Calculations with PBE+D3 in GPAW 26.7.0 gave densities of states near the Fermi level for 14 crystals of two elements. The results are listed below. Before these calculations, the structures had been relaxed with PBEsol. The mean atomic mass is not a calculated result. It follows from the formula.

| crystal | mean atomic mass (u) | DOS within 0.2 eV of the Fermi level (states/eV per atom) |
|---|---|---|
| InPb (C2/m) | 161.01 | 0.46 |
| AlPb (C2/m) | 117.09 | 0.44 |
| Li3Cd (Fm-3m) | 33.31 | 0.43 |
| CuSn4 (Ccce) | 107.68 | 0.43 |
| GaPb (C2/m) | 138.46 | 0.41 |
| Al2Cu (antifluorite) | 39.17 | 0.27 |
| Cd2Au3 (C2/m) | 163.15 | 0.27 |
| Ag3Sn (Pmmn) | 110.58 | 0.26 |
| SnP3 (R-3m) | 52.91 | 0.23 |
| SiC (Cm) | 20.05 | 0.19 |
| SiC (rock salt) | 20.05 | 0.14 |
| SiC (NiAs type) | 20.05 | 0.11 |
| Be2Ge (antifluorite) | 30.22 | 0.08 |
| Si5C (I-4m2) | 25.41 | 0.05 |

Where the mean atomic mass is higher, the density of states near the Fermi level is mostly higher too. Ag3Sn does not follow this. Its mean atomic mass is higher than that of Li3Cd, 110.58 u against 33.31 u. Yet its density of states near the Fermi level is lower: 0.26 states/eV per atom against 0.43 states/eV per atom.